### Computed density of states near the Fermi level and Fermi velocity for crystals that contain nickel

We calculated the density of states near the Fermi level and Fermi velocity of 16 crystals that contain nickel with SCAN in VASP 6.6.1. The table collects the results. Prior to these calculations, the structures were relaxed with PBEsol. Mean atomic masses are taken from the formulas, not from the calculations.

```
crystal,structure,DOS within 0.2 eV of the Fermi level (states/eV per atom),mean Fermi velocity (×10⁵ m/s),mean atomic mass (u)
MgNiAsCl,P-6m2,0.80,2.1,48.34
Hf2NiCu,Amm2,0.88,2.4,119.80
MnFeNi,P3m1,1.19,2.9,56.49
FeCoNi,I4mm,0.81,3.4,57.82
CoNiCu2,P4mm,0.69,3.5,61.18
Co2NiPt,C2/m,0.84,3.6,92.91
Ni3Pd,Fm-3m,0.93,3.9,70.62
CoNiPt2,R-3m,0.98,4.0,126.95
Al2CoNi,P4/mmm,0.50,4.1,42.90
Fe2NiPt,Pmmm,0.59,4.7,91.37
FeNi,P4/mmm,0.58,5.2,57.27
Ni2AuSb,Heusler,0.58,5.7,109.03
Ni2AuPb,Heusler,0.57,6.3,130.39
NiPdSiGe,Pmm2,0.27,6.8,66.46
Ni2AuSn,Heusler,0.49,7.2,108.27
ZnInNiBi,P3m1,0.37,8.2,111.97
```

Where the density of states near the Fermi level is higher, the Fermi velocity is mostly lower. Against this tendency, CoNiPt2 has a higher density of states near the Fermi level than MgNiAsCl (0.98 states/eV per atom and 0.80 states/eV per atom) and still a higher Fermi velocity (4.0 ×10⁵ m/s and 2.1 ×10⁵ m/s).